Calculated Drude plasma energy and c-axis product of resistivity and mean free path of crystals of two elements

This report covers 10 crystals of two elements. For each of them I calculated the Drude plasma energy and c-axis product of resistivity and mean free path with vdW-DF-cx in SIESTA, and the table gives the values.

| crystal | structure | Drude plasma energy (eV) | c-axis product of resistivity and mean free path (×10⁻¹⁶ Ω m²) |
|---|---|---|---|
| LaI2 | I4/mmm | 2.513 | 260.60 |
| TaS2 | R3m | 3.037 | 343.49 |
| NbS2 | R3m | 3.139 | 69.93 |
| BiI2 | I4/mmm | 3.965 | 27.12 |
| SbI2 | I4/mmm | 3.998 | 27.60 |
| PtTe2 | CdI2 type | 4.716 | 16.98 |
| TiAl | P4/mmm | 4.890 | 10.33 |
| PdTe2 | CdI2 type | 5.705 | 13.40 |
| CuIr | P4/mmm | 7.516 | 5.44 |
| NbIr | P4/mmm | 7.928 | 6.08 |

As far as I can see, the Drude plasma energy tends to run against the c-axis product of resistivity and mean free path: where the c-axis product of resistivity and mean free path is larger, the Drude plasma energy is usually lower. The trend does not hold for TaS2 and LaI2. Although the c-axis product of resistivity and mean free path of TaS2 is larger (343.49 ×10⁻¹⁶ Ω m² compared with 260.60 ×10⁻¹⁶ Ω m²), its Drude plasma energy of 3.037 eV is higher than the 2.513 eV of LaI2.